This table reports the volume per atom, elastic constant C11 and elastic constant C12 of 6 crystals that contain nitrogen, calculated with PBE using VASP 6.6.1.

| crystal | volume per atom (Å³) | C11 (GPa) | C12 (GPa) |
|---|---|---|---|
| YScN2 (P4/mmm) | 13.24 | 351.26 | 78.08 |
| Ti2MoN3 (P-3m1) | 9.76 | 477.04 | 169.20 |
| ScAlInN3 (P3m1) | 11.01 | 376.13 | 128.12 |
| TaNbN (P4/nmm) | 13.25 | 426.91 | 170.77 |
| ScInN2 (R-3m) | 12.28 | 355.35 | 103.94 |
| HgSiBiN (P3m1) | 23.76 | 83.70 | 38.87 |

Across the table, the volume per atom ranges from 9.76 Å³ for Ti2MoN3 to 23.76 Å³ for HgSiBiN. In most cases, a larger volume per atom goes together with a lower elastic constant C11. Compared with ScInN2, TaNbN has a larger volume per atom (13.25 Å³ vs. 12.28 Å³) and still a higher elastic constant C11 (426.91 GPa vs. 355.35 GPa), contrary to the trend.